### Results for point defects in crystals that contain chlorine: substitution energy and change in volume per atom

The table below lists the substitution energy and change in volume per atom of 19 point defects in crystals that contain chlorine, all calculated with PET-OMat-S in UPET 0.3.1.

| crystal | crystal structure | defect | substitution energy (eV) | change in volume (%) |
|---|---|---|---|---|
| Na3ScCl6 | P2_1/c | Zr-doped, cell of 40 atoms | 1.555 | 0.77 |
| Sr2NCl | R-3m | Cu-doped, cell of 28 atoms | 2.894 | -2.30 |
| Li6CoCl8 | Fm-3m | Mg-doped, cell of 30 atoms | -0.074 | -0.11 |
| Li4AgCl5 | R-3m | Hg-doped, cell of 30 atoms | 3.782 | 4.58 |
| K3I2Cl | P-3m1 | Te-doped, cell of 24 atoms | 2.261 | 0.14 |
| CsCaCl3 | Cmmm | Bi-doped, −1.5% biaxial strain in the (110) plane, cell of 30 atoms | 5.931 | 2.26 |
| Ca2SnPCl3 | P4/mmm | Se-doped, cell of 28 atoms | -0.763 | 2.54 |
| Zr2Ge2PCl | P4mm | Se-doped, cell of 24 atoms | -0.681 | 1.26 |
| K2NaCl3 | P-3m1 | Pb-doped, cell of 24 atoms | 3.211 | 3.24 |
| Mg2PCl | R3m | S-doped, +1.2% biaxial strain in the (0001) plane, cell of 28 atoms | 0.486 | 1.17 |
| Hg3S2Cl2 | I2_13 | Se-doped, cell of 28 atoms | -0.131 | 0.84 |
| KAuCl4 | P2_1/c | Pt-doped, cell of 24 atoms | 0.274 | -0.81 |
| Ag2BrCl | Imma | Cd-doped, cell of 32 atoms | -0.490 | 1.79 |
| CaClF | P6_3/mmc | La-doped, cell of 24 atoms | 0.864 | 1.43 |
| Y2PCl3 | P4/mmm | S-doped, cell of 24 atoms | -1.920 | -0.67 |
| Rb2TiCl6 | Fm-3m | W-doped, cell of 36 atoms | 3.821 | 0.00 |
| Na3ClO | Pm-3m | S-doped, cell of 40 atoms | 1.890 | -0.52 |
| Na6BrClO2 | Fm-3m | Se-doped, cell of 40 atoms | 1.326 | -0.50 |
| ScAlCl6 | R-3 | Hg-doped, cell of 32 atoms | 4.573 | 5.04 |

We find no clear relation between the change in volume per atom and the substitution energy in this table. The change in volume per atom is largest for Hg-doped ScAlCl6 (5.04 %) and smallest for Cu-doped Sr2NCl (-2.30 %).

The defects considered here are neutral. Their energies are given for atoms exchanged with the pure elements.